### Properties of crystals of space group F222: Young's modulus and minimum optical phonon frequency

This table gives calculated Young's modulus and minimum optical phonon frequency for 9 crystals of space group F222. The calculations used PET-OMat-S and were run in UPET.

```
crystal  Young's modulus (GPa)  min. optical phonon at Γ (cm⁻¹)
TiNbSi4                  279.7                           192.17
ScNbSi4                  219.2                           174.20
TiWSi4                   305.0                           170.46
ZrNbSi4                  263.7                           169.47
TaNbSi4                  302.4                           150.33
ZrHfSi4                  205.3                           128.70
HfTaSi4                  260.3                           121.75
HfSiGe                   205.7                           103.24
InSn5                     24.1                            12.18
```

In most cases, a crystal with a higher Young's modulus than another also has the higher minimum optical phonon frequency of the two. The tendency does not hold for TaNbSi4 and ScNbSi4: TaNbSi4 has the higher Young's modulus of the two, 302.4 GPa against 219.2 GPa, but its minimum optical phonon frequency, 150.33 cm⁻¹, is lower than that of ScNbSi4, 174.20 cm⁻¹. A further exception is TiWSi4, whose Young's modulus of 305.0 GPa is higher than the 279.7 GPa of TiNbSi4, yet whose minimum optical phonon frequency of 170.46 cm⁻¹ is lower than that of TiNbSi4 (192.17 cm⁻¹). Of the crystals listed, TiWSi4 has the highest Young's modulus, at 305.0 GPa, and InSn5 has the lowest, at 24.1 GPa.